# Crystals of three elements and their minimum optical phonon frequency, shear modulus and Grüneisen parameter

Below you will find 13 crystals of three elements. Their minimum optical phonon frequency, shear modulus and Grüneisen parameter were computed with PBEsol in VASP. Unlike the other columns, the mean atomic mass is taken from the formula and not from the calculations.

```json
[
  {"crystal": "CsAu3Se2", "structure": "P-3m1", "min. optical phonon at Γ (cm⁻¹)": 36.94, "shear modulus (GPa)": 6.3, "mean atomic mass (u)": 146.96, "Grüneisen parameter at 300 K": 0.968},
  {"crystal": "TaGaRu2", "structure": "Heusler", "min. optical phonon at Γ (cm⁻¹)": 164.20, "shear modulus (GPa)": 128.9, "mean atomic mass (u)": 113.20, "Grüneisen parameter at 300 K": 1.902},
  {"crystal": "LuInCu2", "structure": "Heusler", "min. optical phonon at Γ (cm⁻¹)": 117.38, "shear modulus (GPa)": 46.4, "mean atomic mass (u)": 104.22, "Grüneisen parameter at 300 K": 2.005},
  {"crystal": "Ga2InSb3", "structure": "Imm2", "min. optical phonon at Γ (cm⁻¹)": 42.77, "shear modulus (GPa)": 26.3, "mean atomic mass (u)": 103.26, "Grüneisen parameter at 300 K": 0.684},
  {"crystal": "ZrZnAg2", "structure": "Heusler", "min. optical phonon at Γ (cm⁻¹)": 114.25, "shear modulus (GPa)": 26.5, "mean atomic mass (u)": 93.09, "Grüneisen parameter at 300 K": 2.156},
  {"crystal": "Na2CdPb", "structure": "F-43m", "min. optical phonon at Γ (cm⁻¹)": 81.58, "shear modulus (GPa)": 13.9, "mean atomic mass (u)": 91.40, "Grüneisen parameter at 300 K": 1.795},
  {"crystal": "Ga3Sb2P", "structure": "Imm2", "min. optical phonon at Γ (cm⁻¹)": 51.91, "shear modulus (GPa)": 36.7, "mean atomic mass (u)": 80.61, "Grüneisen parameter at 300 K": 0.741},
  {"crystal": "GaAuO2", "structure": "P6_3/mmc", "min. optical phonon at Γ (cm⁻¹)": 50.35, "shear modulus (GPa)": 58.5, "mean atomic mass (u)": 74.67, "Grüneisen parameter at 300 K": 1.430},
  {"crystal": "MgCdSe2", "structure": "R3m", "min. optical phonon at Γ (cm⁻¹)": 42.39, "shear modulus (GPa)": 15.1, "mean atomic mass (u)": 73.66, "Grüneisen parameter at 300 K": 0.468},
  {"crystal": "TiTaC2", "structure": "R-3m", "min. optical phonon at Γ (cm⁻¹)": 191.91, "shear modulus (GPa)": 219.7, "mean atomic mass (u)": 63.21, "Grüneisen parameter at 300 K": 1.683},
  {"crystal": "SrZn2P2", "structure": "P-3m1", "min. optical phonon at Γ (cm⁻¹)": 81.18, "shear modulus (GPa)": 44.4, "mean atomic mass (u)": 56.07, "Grüneisen parameter at 300 K": 1.395},
  {"crystal": "Mg4GeSn", "structure": "P4/mmm", "min. optical phonon at Γ (cm⁻¹)": 84.37, "shear modulus (GPa)": 33.3, "mean atomic mass (u)": 48.09, "Grüneisen parameter at 300 K": 1.417},
  {"crystal": "LiIO3", "structure": "P6_3", "min. optical phonon at Γ (cm⁻¹)": 111.64, "shear modulus (GPa)": 27.8, "mean atomic mass (u)": 36.37, "Grüneisen parameter at 300 K": 1.300}
]
```

If you compare pairs of crystals, the one with the larger Grüneisen parameter mostly also has the higher minimum optical phonon frequency. The tendency does not hold for ZrZnAg2 and TiTaC2. The Grüneisen parameter of ZrZnAg2 is 2.156 and that of TiTaC2 is 1.683, but the minimum optical phonon frequency of ZrZnAg2 (114.25 cm⁻¹) is lower than that of TiTaC2 (191.91 cm⁻¹). A further counterexample: GaAuO2 has a larger Grüneisen parameter than LiIO3 (1.430 and 1.300), yet the minimum optical phonon frequency of GaAuO2 is lower, at 50.35 cm⁻¹ against 111.64 cm⁻¹ for LiIO3. The largest Grüneisen parameter in the table belongs to ZrZnAg2 (2.156). The smallest Grüneisen parameter belongs to MgCdSe2 (0.468).